Using SIESTA at the PW91 level, we have calculated the maximum zone-centre phonon frequency without LO shift and density of 10 crystals of space group R3m. The results are collected in the table below.

\begin{tabular}{lrr}
\hline
crystal & max. phonon at Γ, no LO shift (cm⁻¹) & density (g/cm³) \\
\hline
MgSiN2 & 1029.13 & 2.98 \\
MgGeN2 & 775.89 & 4.12 \\
GaBP2 & 745.12 & 3.61 \\
AlInO3 & 636.38 & 5.54 \\
MgSnN2 & 633.83 & 4.79 \\
KNbO3 & 576.25 & 4.51 \\
In2SbP & 283.66 & 5.01 \\
GaInSbAs & 229.90 & 5.24 \\
GaInBiAs & 220.13 & 6.12 \\
ZnCdSe2 & 204.36 & 5.20 \\
\hline
\end{tabular}

Across the table, the density spans from 2.98 g/cm³ in MgSiN2 up to 6.12 g/cm³ in GaInBiAs. In broad terms, the maximum zone-centre phonon frequency without LO shift tends to be lower where the density is higher. One exception is AlInO3 relative to In2SbP. The density is 5.54 g/cm³ for AlInO3 and 5.01 g/cm³ for In2SbP, but the maximum zone-centre phonon frequency without LO shift of AlInO3, 636.38 cm⁻¹, is higher than the 283.66 cm⁻¹ of In2SbP. Among the 4 crystals that contain indium, the mean density is 5.48 g/cm³. The remaining crystals have a mean of 4.20 g/cm³.